The data cover 17 crystals that contain iridium. Their formation energy, volume per atom and density were computed in SevenNet 0.13.0 at the SevenNet-0 level. Unlike the other columns, the mean atomic mass is fixed by the formula.

```
crystal              formation energy (eV/atom)  volume per atom (Å³)  mean atomic mass (u)  density (g/cm³)
Co3PdIr (P2/m)                           0.1090                 12.65                 95.09             12.5
CoNiIr (P3m1)                            0.0908                 12.39                103.28             13.8
CoIr2 (CdI2 type)                        0.0180                 13.34                147.79             18.4
Co2PtIr (C2/m)                           0.0115                 13.30                126.29             15.8
IrRu (C2/m)                             -0.0391                 14.22                146.64             17.1
Ni2RhIrMo12 (Fm-3)                      -0.1333                 15.30                 97.74             10.6
IrSn (NiAs type)                        -0.2377                 20.07                155.47             12.9
IrTe2 (CdI2 type)                       -0.3145                 25.08                149.14              9.9
LaMnFeIr2As12 (P-1)                     -0.4970                 18.19                 90.19              8.2
Ni3Pd2Ir3Si4 (Pm)                       -0.6020                 13.19                 89.83             11.3
CoIrSi2 (P2_1)                          -0.6043                 12.41                 76.83             10.3
NiIrSi2 (Pmc2_1)                        -0.6368                 13.35                 76.77              9.6
CaIrSi3 (I4mm)                          -0.6513                 17.61                 63.31              6.0
NiPt2IrSi4 (Pm)                         -0.6604                 14.43                 94.18             10.8
Pt2Ir2Si3Ge (Pm)                        -0.6613                 15.59                116.44             12.4
TiIr3O8 (Cmmm)                          -1.3240                 10.99                 62.71              9.5
Ba2CaIrO6 (Fm-3m)                       -2.1625                 15.16                 60.30              6.6
```

The formation energy ranges from -2.1625 eV/atom for Ba2CaIrO6 to 0.1090 eV/atom for Co3PdIr. In most cases, the crystal with the higher formation energy also has the higher density. Some pairs break this pattern.

LaMnFeIr2As12 and Pt2Ir2Si3Ge go against this tendency. LaMnFeIr2As12 has the higher formation energy of the two (-0.4970 eV/atom against -0.6613 eV/atom). Yet its density is lower (8.2 g/cm³ against 12.4 g/cm³). CaIrSi3 and Pt2Ir2Si3Ge have nearly the same formation energy, at -0.6513 eV/atom and -0.6613 eV/atom. Their values of the density differ clearly, at 6.0 g/cm³ and 12.4 g/cm³.